Exercise on crystals of space group I422: longitudinal speed of sound, elastic constant C44 and volume per atom

For this exercise we calculated the longitudinal speed of sound, elastic constant C44 and volume per atom of 6 crystals of space group I422 with MACE-MPA-0, using MACE 0.3.16, and collected the results in the table.

```
crystal	longitudinal speed of sound (km/s)	C44 (GPa)	volume per atom (Å³)
Cr4BC	9.32	215.11	8.940
MnFeSi4	6.84	46.77	12.547
Al4NiPt	5.59	42.19	15.208
ZnAl4Ni	6.18	35.54	15.002
Al4CuAg	5.19	19.70	16.441
AuRhBi4	2.62	5.87	25.457
```

- In most cases, the crystal with the higher longitudinal speed of sound also has the higher elastic constant C44.
- Compare ZnAl4Ni with Al4NiPt. Although ZnAl4Ni has the higher longitudinal speed of sound of the two (6.18 km/s against 5.59 km/s), its elastic constant C44 of 35.54 GPa is lower than the 42.19 GPa of Al4NiPt.
- The elastic constant C44 ranges from 5.87 GPa for AuRhBi4 to 215.11 GPa for Cr4BC.